In the table that follows, 11 crystals of space group Cmcm are listed together with their mean nearest-neighbour distance and formation energy. These values were not measured but calculated, with SevenNet-0 in SevenNet 0.13.0.

```
crystal  mean nearest-neighbour distance (Å)  formation energy (eV/atom)
CaBi2                                   3.28                       -0.56
LaAu                                    3.16                       -0.83
ZrSi2                                   2.58                       -0.65
Li2ZnGe                                 2.57                       -0.30
CsAuO                                   2.39                       -0.86
K2PbO3                                  2.30                       -1.27
CaRhO3                                  2.09                       -1.72
MgTi2O5                                 1.90                       -3.04
SrO2                                    1.86                       -1.88
Li2SeO4                                 1.78                       -1.42
MgSO4                                   1.57                       -1.97
```

The formation energy and the mean nearest-neighbour distance went largely together: a higher formation energy usually came with a larger mean nearest-neighbour distance. An exception was found in Li2ZnGe and LaAu. Although the formation energy was higher for Li2ZnGe (-0.30 eV/atom) than for LaAu (-0.83 eV/atom), the mean nearest-neighbour distance of Li2ZnGe was smaller: 2.57 Å against 3.16 Å. A further exception was Li2SeO4. Its formation energy (-1.42 eV/atom) was higher than that of MgTi2O5 (-3.04 eV/atom), yet its mean nearest-neighbour distance (1.78 Å) was smaller than the 1.90 Å found for MgTi2O5. Among the crystals of the table, CaBi2 had the largest mean nearest-neighbour distance, at 3.28 Å, and MgSO4 the smallest, at 1.57 Å.